Outward shift of the neighbours and defect formation energy of point defects in crystals that contain zinc

For 12 point defects in crystals that contain zinc we have calculated the outward shift of the neighbours and defect formation energy with SevenNet-0, using SevenNet, and the results are collected in the following table.

| crystal | crystal structure | defect | mean outward shift of neighbours (Å) | defect formation energy (eV) |
|---|---|---|---|---|
| ZnS | I-4m2 | S vacancy, −1% biaxial strain in the (001) plane, cell of 31 atoms | -0.398 | 4.00 |
| Zn3CdO4 | P3m1 | Zn-on-Cd antisite (site 2 of 2), cell of 48 atoms | -0.181 | -1.16 |
| MgZnO2 | Cm | O vacancy (site 3 of 8), cell of 31 atoms | -0.082 | 5.47 |
| MgZnSiO4 | Imma | Si-on-Mg antisite, cell of 28 atoms | -0.029 | 4.10 |
| MgHf2ZnO6 | R3 | Hf vacancy (site 2 of 2), cell of 39 atoms | -0.008 | 15.12 |
| Mg5ZnO6 | P-6m2 | O vacancy (site 2 of 4), cell of 35 atoms | 0.014 | 6.38 |
| Mg2ZnO3 | P-3m1 | O vacancy (next to 6 Mg), cell of 23 atoms | 0.022 | 7.52 |
| ZnHgSeS | R3m | Se-on-S antisite, cell of 28 atoms | 0.080 | 0.01 |
| ZnGaTlO4 | R3m | Tl vacancy, cell of 27 atoms | 0.173 | 4.98 |
| ZnHgS2 | Cm | Hg-on-Zn antisite (site 1 of 3), cell of 36 atoms | 0.191 | 1.36 |
| MgZnCd2O4 | Pm | Cd vacancy (site 2 of 2), cell of 31 atoms | 0.241 | 3.75 |
| ZnO | P4_2/mnm | Zn vacancy, +3% biaxial strain in the (001) plane, cell of 31 atoms | 0.296 | 2.22 |

Comparing the defect formation energy with the outward shift of the neighbours, we find no clear pattern connecting the two for these crystals. Among the crystals, 6 contain magnesium. Their defect formation energy averages 7.06 eV, and that of the others averages 1.90 eV. The defect formation energy is highest for the Hf vacancy in MgHf2ZnO6, where it reaches 15.12 eV, and lowest for the Zn-on-Cd antisite in Zn3CdO4, where it comes to -1.16 eV.

The energies listed are those of neutral defects, where atoms are exchanged with the pure elements.